**Films that contain hafnium and their density of states near the Fermi level and surface energy**

Below you'll find the density of states near the Fermi level and surface energy of 6 films that contain hafnium. Everything was calculated in the unnamed plane-wave code at the r2SCAN+rVV10 level.

\begin{tabular}{lrrrr}
\hline
crystal & crystal structure & film & DOS within 0.2 eV of the Fermi level (states/eV per atom) & surface energy (J/m²) \\
\hline
Hf2Cd(001) & I4/mmm & 6.9 Å & 1.9 & 3.01 \\
Hf2TaSi2(100) & P4/mbm & 10.2 Å & 0.7 & 3.05 \\
HfTiSi2Ge2(110) & F222 & 8.6 Å & 0.5 & 2.18 \\
HfNi3(0001) & R-3m & 12.7 Å & 0.4 & 2.69 \\
ZrHfTiN3(010) & Imm2 & 6.7 Å & 0.3 & 1.81 \\
Hf2TiC3(110) & I4/mmm & 9.1 Å & 0.1 & 2.05 \\
\hline
\end{tabular}

Of all the crystals listed, Hf2TaSi2(100) comes out with the highest surface energy, 3.05 J/m², while ZrHfTiN3(010) has the lowest, 1.81 J/m². There's a general trend here: the higher the density of states near the Fermi level, the higher the surface energy, more or less.

It doesn't hold for Hf2Cd(001) compared with Hf2TaSi2(100). Its density of states near the Fermi level is higher (1.9 states/eV per atom against 0.7 states/eV per atom), yet its surface energy, at 3.01 J/m², is lower than that of Hf2TaSi2(100), at 3.05 J/m². Averaged over the 3 crystals that contain titanium, surface energy comes to 2.01 J/m². For all the others it's 2.92 J/m².